The values of formation energy and minimum optical phonon frequency shown here for 13 crystals of space group Pmm2 come from MACE-MPA-0 calculations carried out in MACE 0.3.16.

| crystal | formation energy (eV/atom) | min. optical phonon at Γ (cm⁻¹) |
|---|---|---|
| CrFeCoNi | 0.055 | 110.9 |
| Co6NiRu | 0.066 | 106.2 |
| HfTi2MoSi4 | -0.426 | -68.0 |
| LiInSi2O6 | -2.326 | 133.4 |
| Ni2AgAu | 0.237 | 77.1 |
| MnFe2Ni7Pd2 | -0.081 | 95.1 |
| ZrHfSe2O2 | -2.183 | -29.9 |
| TaCo5CuRu | 0.022 | 93.6 |
| NbW2MoC4 | -0.127 | 138.3 |
| AlInSbAs | -0.220 | 58.6 |
| LuSc6AlN8 | -1.811 | -166.6 |
| HfSiSnC | 0.294 | 50.9 |
| Mo2AsN | -0.090 | 39.3 |

In this set, LuSc6AlN8 has the lowest minimum optical phonon frequency, at -166.6 cm⁻¹, and NbW2MoC4 the highest minimum optical phonon frequency, at 138.3 cm⁻¹. Knowing the formation energy of a crystal in this table tells one little about its minimum optical phonon frequency. Averaged over the 3 entries that contain hafnium, the minimum optical phonon frequency comes to -15.7 cm⁻¹, against 68.6 cm⁻¹ for the remaining crystals. In the table below, any negative phonon frequency should be read as an imaginary one. Such a mode shows that the structure is not stable as it stands.